Crystals that contain arsenic: effective hole mass and band gap

This brief covers 8 crystals that contain arsenic. The effective hole mass and band gap in the table come from my LDA calculations in VASP 6.6.1. The crystal structures were relaxed beforehand with PBE. The column for mean atomic mass is derived from each formula, not computed.

```
crystal      structure  hole mass (mₑ)  mean atomic mass (u)  band gap (eV)
Ta2SbAsO8         Pnn2           3.354                    57          2.784
Sb2AsPO10           C2           2.315                    36          2.099
ScGaAs2            R3m           0.270                    66          0.595
Al3As2P           C222           0.251                    44          1.234
Al12SbAs9P2         Pm           0.246                    49          1.184
Al3Ga2AsP4         R3m           0.229                    42          1.119
Al12Sb2As9P         Pm           0.223                    53          1.098
Al2Ga2InAs5         Cm           0.072                    68          0.360
```

I see a tendency for a larger effective hole mass to go with a larger band gap. It is not without exceptions. Compare ScGaAs2 with Al12SbAs9P2: ScGaAs2 has the larger effective hole mass (0.270 mₑ versus 0.246 mₑ), but a band gap (0.595 eV) that is smaller than that of Al12SbAs9P2 (1.184 eV). The effective hole mass is largest for Ta2SbAsO8 and smallest for Al2Ga2InAs5, at 3.354 mₑ and 0.072 mₑ respectively. The crystals that contain aluminium, 5 in number, average 0.204 mₑ in effective hole mass, while the rest average 1.980 mₑ.